Crystals of space group P6_3/mmc: Debye temperature, volume per atom and elastic constant C13

For each of 10 crystals of space group P6_3/mmc, the table gives the Debye temperature, volume per atom and elastic constant C13 as calculated with MACE-MPA-0 in MACE.

| crystal | elastic Debye temperature (K) | volume per atom (Å³) | C13 (GPa) |
|---|---|---|---|
| CsTaCl3 | 149.4 | 27.820 | 13 |
| SrAlSn | 270.4 | 28.709 | 26 |
| GdCdHg | 194.2 | 25.043 | 30 |
| NaTaO2 | 514.0 | 10.971 | 72 |
| V2InN | 373.0 | 12.903 | 73 |
| Sb2CS | 317.0 | 19.134 | 86 |
| In2Cu2O5 | 291.1 | 13.163 | 93 |
| Ti2InGe | 269.5 | 19.184 | 94 |
| ZrMoN2 | 605.7 | 11.141 | 235 |
| CrMoN2 | 782.4 | 9.323 | 286 |

Where the elastic constant C13 is higher, the volume per atom is mostly smaller. For Ti2InGe and NaTaO2 the order is different: Ti2InGe has the higher elastic constant C13 (94 GPa versus 72 GPa), while its volume per atom (19.184 Å³) is larger than that of NaTaO2 (10.971 Å³).

Of the entries, 3 contain nitrogen. Their mean elastic constant C13 is 198 GPa, compared with 59 GPa for the others. CrMoN2 has the highest elastic constant C13 (286 GPa), while CsTaCl3 has the lowest elastic constant C13 (13 GPa).